Table of density and volume per atom for crystals that contain gold

For 15 crystals that contain gold, we worked out the density and volume per atom. The method was MS2, and the program was VASP. The table shows the values. The column with the mean atomic mass needs no calculation. The formula is enough to find it.

```
crystal	structure	density (g/cm³)	volume per atom (Å³)	mean atomic mass (u)
AuPb4	Ccce	12.26	27.78	205
AuPb4	Fd-3m	10.88	31.31	205
AuPt	WC type	20.51	15.87	196
SrAu5	P6/mmm	14.35	20.68	179
InAu6Sn	Fm-3m	16.34	17.98	177
CsAu	CsCl type	7.07	38.72	165
Cs3KAu4	Im-3m	6.91	36.83	153
CuAu5Sn6	P-3m1	11.37	21.43	147
CuAu2Sn	P4mm	14.00	17.08	144
CsKAu2	P4/mmm	6.76	34.78	141
Ag3Au	P4/mmm	12.87	16.79	130
CsK3Au4	Im-3m	6.61	32.59	130
MnAu	CsCl type	12.92	16.19	126
KAu	CsCl type	6.48	30.25	118
V6FeAu	Pm-3	8.82	13.14	70
```

The highest density belongs to AuPt, with 20.51 g/cm³. The lowest density belongs to KAu, with 6.48 g/cm³. There is a trend in the table. Crystals with a larger volume per atom tend to have a lower density.

SrAu5 and V6FeAu go against this trend. The volume per atom of SrAu5 is larger (20.68 Å³ against 13.14 Å³). But its density is higher (14.35 g/cm³ against 8.82 g/cm³). The atoms of SrAu5 take up more room than those of V6FeAu. Even so, SrAu5 is denser. This is because its atoms are heavier, with a mean mass of 179 u against 70 u. Taking only the 4 crystals that contain potassium, the mean density is 6.69 g/cm³. Taking all the others, it is 12.85 g/cm³.